### Crystals of space group Pm: minimum direct gaps

This table covers 8 crystals of space group Pm. Their minimum direct gaps were calculated in PySCF 2.15.1 at the HSE06 level. Structural relaxation was done separately, with PBEsol. Mean atomic mass is set by the formula alone and is not a calculated quantity.

```
crystal,mean atomic mass (u),minimum direct gap (eV)
Cd4Te2SeS,102.0,0.8
HgPb3SeS3,124.7,1.7
AlGaIn2N4,47.8,2.0
AlGaIn2P4,56.3,1.9
Al2In2AsP3,56.4,1.8
Sn4TeSeS2,93.2,1.1
Al4Sb2AsP,57.2,1.3
AlGaIn2As4,78.3,0.9
```

As the mean atomic mass rises, the minimum direct gap mostly drops, though not in every case. Compare HgPb3SeS3 and AlGaIn2As4: HgPb3SeS3 has the higher mean atomic mass, 124.7 u against 78.3 u, yet its minimum direct gap of 1.7 eV is larger than the 0.9 eV found for AlGaIn2As4.